Calculated net spin moments per atom for crystals of three elements

For this exercise we calculated the net spin moments per atom of 10 crystals of three elements with r2SCAN, using the unnamed plane-wave code, and collected the results in the table. The mean atomic mass in the table is not a result of the calculations. It follows from the formula alone.

| crystal | structure | net moment per atom (μB) | mean atomic mass (u) |
|---|---|---|---|
| AlFe2Sn | P-3m1 | 0.97 | 64.3 |
| CsCrS2 | R-3m | 0.75 | 62.3 |
| CsCoCl3 | P6_3/mmc | 0.60 | 59.6 |
| CoIrW | Imma | 0.54 | 145.0 |
| ZrVN2 | P-3m1 | 0.38 | 42.5 |
| CaMnF6 | Fm-3m | 0.38 | 26.1 |
| ZnCuO2 | P3m1 | 0.25 | 40.2 |
| NiAsO4 | I4_1md | 0.17 | 32.9 |
| Cr2NiO3 | P-3m1 | 0.00 | 35.1 |
| CoCO3 | R-3c | 0.00 | 23.8 |

In most cases, the crystal with the higher mean atomic mass also has the larger net spin moment per atom. CoIrW and CsCrS2 go against this. The mean atomic mass is higher for CoIrW (145.0 u) than for CsCrS2 (62.3 u), whereas the net spin moment per atom of CoIrW, 0.54 μB, is smaller than that of CsCrS2, 0.75 μB. A second exception is Cr2NiO3 compared with CaMnF6: the mean atomic mass of Cr2NiO3 is higher (35.1 u against 26.1 u), yet its net spin moment per atom is smaller (0.00 μB against 0.38 μB). Split the table into the 4 crystals that contain oxygen and the rest. The mean net spin moment per atom is 0.11 μB in the first group and 0.60 μB in the second.